Calculated densities of states near the Fermi level of crystals of three elements

The table lists densities of states near the Fermi level for 18 crystals of three elements, calculated with vdW-DF-C09 in SIESTA. These calculations use structures relaxed earlier with PBE+D3(BJ). The mean atomic mass is not a calculated result. It follows from the formula.

<table>
<tr><th>crystal</th><th>structure</th><th>DOS within 0.2 eV of the Fermi level (states/eV per atom)</th><th>mean atomic mass (u)</th></tr>
<tr><td>LaZrBr2</td><td>R3m</td><td>1.13</td><td>97.5</td></tr>
<tr><td>NbPI</td><td>P-6m2</td><td>0.96</td><td>83.6</td></tr>
<tr><td>TaSeS</td><td>P6_3mc</td><td>0.81</td><td>97.3</td></tr>
<tr><td>Re2SeS3</td><td>P3m1</td><td>0.78</td><td>91.3</td></tr>
<tr><td>TiPtTe4</td><td>P2/m</td><td>0.57</td><td>125.6</td></tr>
<tr><td>V2SeS3</td><td>P3m1</td><td>0.54</td><td>46.2</td></tr>
<tr><td>TiBrO</td><td>Pmmn</td><td>0.52</td><td>47.9</td></tr>
<tr><td>NbPCl</td><td>P-6m2</td><td>0.48</td><td>53.1</td></tr>
<tr><td>NbPBr</td><td>P-6m2</td><td>0.46</td><td>67.9</td></tr>
<tr><td>NbWS4</td><td>Cm</td><td>0.46</td><td>67.5</td></tr>
<tr><td>NbPF</td><td>P-6m2</td><td>0.42</td><td>47.6</td></tr>
<tr><td>BaZrTe6</td><td>Amm2</td><td>0.40</td><td>124.3</td></tr>
<tr><td>VSn2Se6</td><td>P-3m1</td><td>0.38</td><td>84.7</td></tr>
<tr><td>Nb2CS2</td><td>R-3m</td><td>0.29</td><td>52.4</td></tr>
<tr><td>LuNbSe6</td><td>Pm</td><td>0.26</td><td>92.7</td></tr>
<tr><td>LaLuTe6</td><td>Amm2</td><td>0.25</td><td>134.9</td></tr>
<tr><td>ScB3N4</td><td>Imm2</td><td>0.19</td><td>16.7</td></tr>
<tr><td>Ge2SeS3</td><td>P3m1</td><td>0.15</td><td>53.4</td></tr>
</table>

The highest density of states near the Fermi level belongs to LaZrBr2 (1.13 states/eV per atom), the lowest to Ge2SeS3 (0.15 states/eV per atom). The mean atomic mass and the density of states near the Fermi level show no clear relation here. With almost equal mean atomic masses (83.6 u and 84.7 u), NbPI and VSn2Se6 still differ clearly in density of states near the Fermi level: 0.96 states/eV per atom against 0.38 states/eV per atom. Going down the group, the density of states near the Fermi level does not change in one direction: NbPF 0.42 states/eV per atom, NbPCl 0.48 states/eV per atom, NbPBr 0.46 states/eV per atom, NbPI 0.96 states/eV per atom. Of the crystals listed, 3 contain bromine. Their mean density of states near the Fermi level is 0.70 states/eV per atom, that of the others 0.46 states/eV per atom.